**Electron affinity, band gap and ionisation energy of films that contain arsenic**

The 9 films that contain arsenic in this table are compared by electron affinity, band gap and ionisation energy. The calculations used PBE+D3(BJ) and were run in VASP 6.6.1. The structures used here come from an earlier relaxation with PBEsol.

| crystal | crystal structure | film | electron affinity (eV) | band gap (eV) | ionisation energy (eV) |
|---|---|---|---|---|---|
| Al3AsP2(11-20) | P3m1 | 5.9 Å | 5.1 | 0.34 | 5.48 |
| AlInAsP(11-20) | P3m1 | 8.1 Å | 3.8 | 1.48 | 5.31 |
| AlIn2As3(100) | Imm2 | 4.2 Å | 3.6 | 1.64 | 5.23 |
| Al2GaSb2As(100) | Imm2 | 4.2 Å | 3.7 | 1.47 | 5.16 |
| InAs(110) | zinc blende | 8.6 Å | 4.0 | 0.88 | 4.88 |
| Al2BiAs(11-20) | R3m | 8.5 Å | 4.0 | 0.65 | 4.66 |
| K2Be2AsP(11-20) | P-6m2 | 7.6 Å | 2.2 | 1.56 | 3.72 |
| CaAlAs(11-20) | P3m1 | 9.9 Å | 3.3 | 0.33 | 3.67 |
| NaZnAs(100) | P4/nmm | 10.3 Å | 3.5 | 0.20 | 3.66 |

- There is a general tendency for the electron affinity to be larger where the ionisation energy is higher.
- AlIn2As3(100) and Al2BiAs(11-20) run against this tendency. Although the ionisation energy of AlIn2As3(100) is higher, 5.23 eV as against 4.66 eV, its electron affinity (3.6 eV) is smaller than that of Al2BiAs(11-20) (4.0 eV).
- Compare K2Be2AsP(11-20) and NaZnAs(100). Their ionisation energies, 3.72 eV and 3.66 eV, are close, while their electron affinities, 2.2 eV and 3.5 eV, differ markedly.
- Al3AsP2(11-20) has the largest electron affinity in the table (5.1 eV). The smallest electron affinity is found for K2Be2AsP(11-20) (2.2 eV).
- The 6 crystals that contain aluminium have a mean electron affinity of 3.9 eV. For the others the mean is 3.2 eV.